Crystals of space group P-3m1, calculated Drude plasma energy and c-axis product of resistivity and mean free path

The table lists Drude plasma energy and c-axis product of resistivity and mean free path for 9 crystals of space group P-3m1. All values were calculated at the r2SCAN level with the unnamed plane-wave code. We did not relax the structures again here. They had already been relaxed with PBEsol.

```
crystal,Drude plasma energy (eV),c-axis product of resistivity and mean free path (×10⁻¹⁶ Ω m²)
CaSn2Sb2,3.294,52.77
CaCu2Sb2,4.301,20.16
TiAl2Ru3,4.682,11.98
TiTa2Ru3,5.026,7.74
AgAuPd2Sn2,6.180,22.48
CuIr,6.486,7.90
IrMo,6.636,11.39
InAuPd2Sn2,7.065,10.76
IrRu,8.186,5.67
```

IrRu has the highest Drude plasma energy here (8.186 eV). CaSn2Sb2 has the lowest (3.294 eV). A higher Drude plasma energy mostly goes with a smaller c-axis product of resistivity and mean free path here. IrMo and TiTa2Ru3 go against this tendency. IrMo has the higher Drude plasma energy (6.636 eV against 5.026 eV), but its c-axis product of resistivity and mean free path is larger (11.39 ×10⁻¹⁶ Ω m² against 7.74 ×10⁻¹⁶ Ω m²). Among the entries, 3 contain iridium. Their Drude plasma energy averages 7.103 eV, while the other crystals average 5.091 eV.